Calculated volume per atom, density and formation energy of crystals that contain mercury

Calculated values (r2SCAN, the unnamed code) of the volume per atom, density and formation energy for 8 crystals that contain mercury follow.

| crystal | structure | volume per atom (Å³) | density (g/cm³) | formation energy (eV/atom) |
|---|---|---|---|---|
| Mg2Cd2HgSe5 | C2 | 27.9 | 5.2 | -0.9376 |
| ZnHg4S5 | R3m | 24.7 | 6.9 | -0.3567 |
| ZnCdHg4S6 | Cm | 24.7 | 6.6 | -0.4466 |
| Hg3Te2Se | P3m1 | 33.5 | 7.7 | -0.2046 |
| Hg2TeS | P-4m2 | 30.6 | 7.6 | -0.1812 |
| Ti2HgN2 | P4mm | 16.5 | 6.5 | -0.9587 |
| Mn2CdHgS4 | P3m1 | 24.0 | 4.8 | -0.7944 |
| CdHg2Se2S | Cmc2_1 | 28.1 | 6.9 | -0.4223 |

As a rule, a higher formation energy goes with a higher density, though not in every case. Mn2CdHgS4 goes against this: its formation energy is higher than that of Ti2HgN2 (-0.7944 eV/atom against -0.9587 eV/atom), yet its density is lower (4.8 g/cm³ against 6.5 g/cm³).